# A comparison of transverse speed of sound, Poisson's ratio and volume per atom across crystals of four elements

This table collects calculated transverse speed of sound, Poisson's ratio and volume per atom for 17 crystals of four elements. The calculations were carried out in SevenNet 0.13.0 with SevenNet-0. The mean atomic mass in the table is not a calculated result, as it follows directly from the chemical formula.

| crystal | structure | transverse speed of sound (km/s) | Poisson's ratio | mean atomic mass (u) | volume per atom (Å³) |
|---|---|---|---|---|---|
| Cs4Ga3BSe12 | P1 | 0.7 | 0.39 | 84.96 | 34.489 |
| Cd3HgSeS3 | P3m1 | 1.6 | 0.37 | 89.12 | 27.332 |
| CaCuAuSn2 | P1 | 1.1 | 0.42 | 107.60 | 23.389 |
| MgZn2CdS4 | Cm | 2.5 | 0.33 | 49.46 | 22.378 |
| Ba8ZrHfO12 | R-3 | 2.4 | 0.29 | 70.92 | 19.091 |
| CoPtSiGe | Pmn2_1 | 1.8 | 0.40 | 88.68 | 14.235 |
| Ta2VMoO8 | Cm | 2.4 | 0.38 | 53.07 | 13.906 |
| YScIn2N4 | Cm | 3.4 | 0.29 | 52.44 | 13.128 |
| Mn2ZnCoF8 | P2/m | 2.6 | 0.36 | 32.18 | 13.015 |
| SrCaMg2O8 | P-1 | 3.1 | 0.31 | 25.36 | 11.833 |
| Al2Ga2SnO8 | C2/m | 3.7 | 0.29 | 33.85 | 11.324 |
| Li4HgGeO4 | C2/m | 2.6 | 0.27 | 36.50 | 11.265 |
| NaLi3Ta4O12 | R32 | 3.4 | 0.24 | 47.98 | 11.253 |
| Zn2Co3Ni3C2 | R-3m | 2.7 | 0.37 | 50.77 | 10.627 |
| MgZnGeO4 | Imma | 3.8 | 0.30 | 32.33 | 10.582 |
| HfTiMo2N4 | Pmm2 | 3.1 | 0.36 | 59.29 | 10.501 |
| TiMoCN | R3m | 2.9 | 0.40 | 42.46 | 10.014 |

Broadly speaking, the volume per atom falls as the transverse speed of sound rises, though there are some exceptions. One exception concerns Al2Ga2SnO8 and TiMoCN. The transverse speed of sound is higher for Al2Ga2SnO8 (3.7 km/s) than for TiMoCN (2.9 km/s), while the volume per atom of Al2Ga2SnO8, at 11.324 Å³, is larger than that of TiMoCN, at 10.014 Å³. MgZnGeO4 comes out with the highest transverse speed of sound in the table, 3.8 km/s, whilst Cs4Ga3BSe12 has the lowest transverse speed of sound, 0.7 km/s.